### Band gaps of crystals that contain oxygen

Listed below are 9 crystals that contain oxygen together with their band gaps. The values come from HSE06@PBE calculations performed in GPAW 26.7.0. Structural relaxation was carried out beforehand with r2SCAN, and the resulting structures were used without further change. Of the quantities listed, the mean atomic mass is the one determined by the formula and not by the calculations.

| crystal | structure | band gap (eV) | mean atomic mass (u) |
|---|---|---|---|
| Li4Al3GaO8 | P1 | 6.4 | 19.15 |
| Si3GeO8 | P-4 | 7.2 | 23.74 |
| SrCa2P2O8 | R-3m | 7.5 | 27.52 |
| ZrHfSi2O8 | Imm2 | 5.1 | 37.82 |
| Ca2MgWO6 | P2_1/c | 5.2 | 38.43 |
| SrCaZr2O6 | Imm2 | 5.6 | 40.61 |
| Ba3Nb2O8 | R-3m | 6.1 | 55.83 |
| ZnCdSnO3 | Pmm2 | 1.1 | 57.42 |
| Hf3N2O3 | Cmcm | 4.7 | 76.44 |

Of all entries, SrCa2P2O8 shows the largest band gap (7.5 eV). At the other end stands ZnCdSnO3, with 1.1 eV. There is a general tendency for the mean atomic mass to decrease as the band gap increases, with some departures from it. A case that does not fit is the comparison of Ba3Nb2O8 (band gap 6.1 eV, mean atomic mass 55.83 u) with ZrHfSi2O8 (band gap 5.1 eV, mean atomic mass 37.82 u), where the larger band gap is accompanied by a higher mean atomic mass.

Calculations of this type leave open whether all of these crystals can be made, and a number of them exist only on paper.